# Crystals that contain silicon: formation energy, minimum optical phonon frequency and birefringence

The formation energy, minimum optical phonon frequency and birefringence given here for 10 crystals that contain silicon were calculated, with r2SCAN+D3(BJ)-ATM as the method and the unnamed code as the code.

| crystal | formation energy (eV/atom) | min. optical phonon at Γ (cm⁻¹) | birefringence, extraordinary less ordinary index |
|---|---|---|---|
| Zn2SiSnO6 (R3) | -2.028 | 113.12 | -0.0333 |
| SiGeSn2O8 (I-4m2) | -2.031 | 116.12 | 0.0559 |
| HfZn2SiO6 (R3) | -2.600 | 72.63 | -0.0320 |
| Ti2SiGeO8 (I-4m2) | -2.756 | 130.29 | -0.0127 |
| Hf2SiSnO8 (I-4m2) | -3.000 | 47.66 | 0.1058 |
| SiO2 (P3_221) | -3.039 | 133.44 | 0.0093 |
| TiSiO4 (I-4m2) | -3.048 | 257.17 | 0.0681 |
| Zr2SiGeO8 (I-4m2) | -3.127 | 118.32 | 0.0681 |
| Sr2HfSiO6 (Fm-3m) | -3.437 | 96.60 | 0.0000 |
| Cs2SiF6 (Fm-3m) | -3.453 | 68.57 | 0.0000 |

For these crystals, knowing the birefringence tells you little about the minimum optical phonon frequency.